# Computed values for point defects in crystals that contain oxygen: gap between filled and empty levels, substitution energy, distance to the site's neighbours and change in volume per atom

For 9 point defects in crystals that contain oxygen, the gap between filled and empty levels, substitution energy, distance to the site's neighbours and change in volume per atom were calculated with r2SCAN+SOC, using the unnamed code, and are collected in the table below.

| crystal | crystal structure | defect | gap between filled and empty levels (eV) | substitution energy (eV) | mean distance to neighbours (Å) | change in volume (%) |
|---|---|---|---|---|---|---|
| CaLi2SiO4 | I-42m | Ge-doped, cell of 32 atoms | 5.776 | 3.76 | 1.753 | 1.522 |
| Ga4InCu3O8 | Pmm2 | Pb-doped, cell of 32 atoms | 0.000 | 5.07 | 2.199 | 5.401 |
| In2Si2O7 | C2/m | Sb-doped, cell of 55 atoms | 2.470 | 2.16 | 2.280 | 0.668 |
| SnO2 | Pa-3 | Te-doped, cell of 24 atoms | 1.902 | 3.40 | 2.168 | 2.366 |
| WMoO6 | P4cc | Nb-doped, cell of 32 atoms | 0.000 | −0.55 | 1.922 | 4.888 |
| ZnO | wurtzite | Se-doped, cell of 36 atoms | 0.963 | 5.07 | 2.254 | 2.523 |
| BaIn2O4 | P2_1/m | Pb-doped, cell of 28 atoms | 0.000 | 2.83 | 2.345 | 2.111 |
| BiVO4 | I4_1/a | P-doped, cell of 24 atoms | 1.751 | 0.13 | 2.536 | 3.435 |
| BaY2O4 | spinel | Rb-doped, cell of 56 atoms | 0.000 | 4.95 | 2.607 | 0.332 |

In this table, the substitution energy and the gap between filled and empty levels show no clear relation to each other.

All defects are taken as neutral. Their energies refer to atoms exchanged with the pure elements.